## Table of volume per atom, formation energy and density: crystals that contain tin

For 6 crystals that contain tin, the volume per atom, formation energy and density were calculated with PBEsol using SIESTA 5.4.2, and the table gives the results.

```
crystal       structure  volume per atom (Å³)  formation energy (eV/atom)  density (g/cm³)
SnPb3             Fm-3m                 30.12                        0.02           10.203
AgAuSn2            P3m1                 22.74                       -0.06            9.899
AuSn8Sb            C222                 27.30                       -0.01            7.715
Sn4PbTe5         I4/mmm                 32.04                       -0.33            6.841
BaSr2Zr2SnO9       Cmmm                 14.11                       -3.19            5.944
Si4GeSnN8            Pm                 11.81                       -0.85            4.175
```

The density and the formation energy mostly rise together across the table. AgAuSn2 and AuSn8Sb run against this tendency: AgAuSn2 has the higher density (9.899 g/cm³ against 7.715 g/cm³), yet its formation energy is lower, -0.06 eV/atom against -0.01 eV/atom. SnPb3 has the highest density, 10.203 g/cm³, while Si4GeSnN8 has the lowest, 4.175 g/cm³.